We calculated the volume per atom and net spin moment per atom of 15 crystals that contain manganese with PBEsol in the unnamed plane-wave code. The results are collected in the table below.

```
crystal      structure  volume per atom (Å³)  net moment per atom (μB)
Mn3Ni2PtSb3       P3m1                 17.38                     1.333
MnCdTe2          P-4m2                 32.10                     1.249
Mn2P             P-62m                 11.12                     1.128
Mn3Co2Ni7         P2/m                 10.63                     1.107
MgMn6Sn6        P6/mmm                 16.84                     1.018
LiMn2O4           Imma                  9.53                     0.963
MnFe3Co4B4        Amm2                  8.49                     0.811
MnCo2Ni           P3m1                 10.24                     0.608
Mn5Co9            P3m1                 10.11                     0.451
TiMn3O6             R3                 10.04                     0.300
La2MgMnO6          R-3                 11.45                     0.300
KMnCoAs2         I-4m2                 19.38                     0.291
Nb4MnS8       P6_3/mmc                 17.10                     0.255
MnFeP2              Cm                 10.97                     0.124
MnZnTe2          P-4m2                 28.36                     0.000
```

For these crystals, the volume per atom and the net spin moment per atom are not related in any obvious way. The largest net spin moment per atom in the table belongs to Mn3Ni2PtSb3 (1.333 μB), and the smallest to MnZnTe2 (0.000 μB).